**Table of change in volume per atom, density of states near the Fermi level and distance to the site's neighbours for point defects in crystals that contain hafnium**

The table lists the change in volume per atom, density of states near the Fermi level and distance to the site's neighbours of 12 point defects in crystals that contain hafnium, all calculated with PBEsol in the unnamed plane-wave code.

```
crystal    crystal structure                                                            defect  change in volume (%)  DOS within 0.4 eV of the Fermi level (states/eV per atom)  mean distance to neighbours (Å)
HfSi2                   Cmcm                                        Sb-doped, cell of 30 atoms                   2.1                                                      0.305                            2.782
Hf3W3C5                   Cm                                                             20% B                   2.0                                                      0.286                            2.246
Hf2TiC3               I4/mmm                                         B-doped, cell of 30 atoms                   0.7                                                      0.179                            2.308
Hf3Ni2Si3               Cmcm                                                          8.33% Ge                   0.4                                                      0.480                            2.443
ZrHfN2                P4/mmm  C-doped, +1% biaxial strain in the (001) plane, cell of 32 atoms                   0.3                                                      0.303                            2.264
Hf3TiC4                 C2/m                                        Zr-doped, cell of 32 atoms                   0.3                                                      0.155                            2.302
Hf2Mn                  Fd-3m                                        Co-doped, cell of 24 atoms                   0.1                                                      0.910                            2.829
Hf3Si2                P4/mbm                                                          2.78% Nb                  -0.5                                                      0.629                            2.709
Hf5Ge3              P6_3/mcm                                        Ti-doped, cell of 32 atoms                  -0.6                                                      0.523                            3.165
Hf2InN              P6_3/mmc                                        Nb-doped, cell of 32 atoms                  -0.6                                                      0.351                            2.226
ZrHf5                  P-6m2                                        Ta-doped, cell of 24 atoms                  -0.8                                                      0.966                            3.106
ZrHf3                   Pmm2                                                            25% Nb                  -1.3                                                      1.018                            3.096
```

- Of all entries, Ti-doped Hf5Ge3 shows the largest distance to the site's neighbours (3.165 Å), while Nb-doped Hf2InN shows the smallest distance to the site's neighbours (2.226 Å).
- The density of states near the Fermi level and the distance to the site's neighbours mostly go up together in this table.
- The tendency fails for Nb-doped Hf2InN against B-doped Hf2TiC3: the density of states near the Fermi level of Nb-doped Hf2InN is higher (0.351 states/eV per atom versus 0.179 states/eV per atom), and still its distance to the site's neighbours is smaller (2.226 Å versus 2.308 Å).
- The 3 crystals that contain carbon have a mean distance to the site's neighbours of 2.285 Å, while the others average 2.736 Å.